### Point defects in crystals that contain aluminium: outward shift of the neighbours and maximum shift of a host atom

The table lists outward shift of the neighbours and maximum shift of a host atom for 8 point defects in crystals that contain aluminium. All values were calculated with GFN1-xTB in tblite.

```
crystal    crystal structure                                                                             defect  mean outward shift of neighbours (Å)  max. shift of a host atom (Å)
AlGa2As2P               Imm2                                                 P-on-As antisite, cell of 30 atoms                                 -0.05                          0.052
AlGa4As5                  Cm                                         Ga vacancy (site 3 of 4), cell of 29 atoms                                 -0.15                          0.161
Ga3AlAs4               P-4m2  Ga vacancy (site 1 of 2), +1% biaxial strain in the (001) plane, cell of 31 atoms                                 -0.18                          0.196
GaAlP2                Pmn2_1        P-on-Ga antisite, +1.5% biaxial strain in the (001) plane, cell of 32 atoms                                 -0.01                          0.245
Al3InP4                 Amm2                                                 P-on-In antisite, cell of 32 atoms                                 -0.18                          0.277
Al4SbP3                   Cm                                   P-on-Al antisite (site 4 of 4), cell of 32 atoms                                  0.06                          0.332
Al5As4P                  R3m                                  As-on-Al antisite (site 1 of 5), cell of 40 atoms                                  0.25                          0.344
AlAs                wurtzite                                                As-on-Al antisite, cell of 36 atoms                                  0.21                          0.527
```

Of the crystals, 4 contain gallium. Their mean outward shift of the neighbours is -0.10 Å, against 0.08 Å for the others. Crystals with a larger outward shift of the neighbours tend to have a larger maximum shift of a host atom. One exception is the P-on-As antisite in AlGa2As2P. Its outward shift of the neighbours is larger than that of the P-on-In antisite in Al3InP4, -0.05 Å against -0.18 Å. Yet its maximum shift of a host atom is smaller, 0.052 Å against 0.277 Å.